# Calculated ionisation energy, electron affinity and minimum direct gap of films that contain fluorine

For 11 films that contain fluorine, the ionisation energy, electron affinity and minimum direct gap were calculated with PBEsol, using the unnamed plane-wave code, and the results are collected in the table.

```
crystal                 crystal structure                              film  ionisation energy (eV)  electron affinity (eV)  minimum direct gap (eV)
ZnSnF6(10-10)                         R-3                             7.6 Å                   8.516                     6.3                    2.190
CaF2(311)                        fluorite                            11.4 Å                   7.309                     1.4                    5.919
LiF(110)                        rock salt                            21.3 Å                   7.186                     1.0                    6.232
PbClF(100)                         P4/nmm                             4.1 Å                   7.025                     3.3                    3.826
Si3SnF(100)                             –  13 Å, H-capped, F at the surface                   6.632                     6.0                    0.680
Cs2PtH3F3(110)                       Fmm2                             6.2 Å                   5.439                     2.7                    2.704
Ca6Pb4S5F10(11-20)                      –           10 Å, Pb at the surface                   5.026                     2.8                    2.313
Rb3Sr3Se2C3O7F3(11-20)                  –            8 Å, Se at the surface                   5.025                     2.3                    2.773
Cs2NF(100)                              –            7 Å, Cs at the surface                   4.096                     3.4                    0.703
Sr4Ca6S5F10(11-20)                      –           10 Å, Sr at the surface                   4.050                     1.2                    2.876
Sr2NF(001)                          Fd-3m                             7.9 Å                   2.517                     1.6                    0.915
```

Of all crystals in the table, LiF(110) has the largest minimum direct gap, at 6.232 eV, and Si3SnF(100) the smallest, at 0.680 eV. As a rule, where the electron affinity is larger, the minimum direct gap is smaller. The tendency does not hold for PbClF(100) compared with Sr2NF(001). With 3.3 eV its electron affinity is larger than the 1.6 eV of Sr2NF(001), while its minimum direct gap of 3.826 eV is larger than 0.915 eV.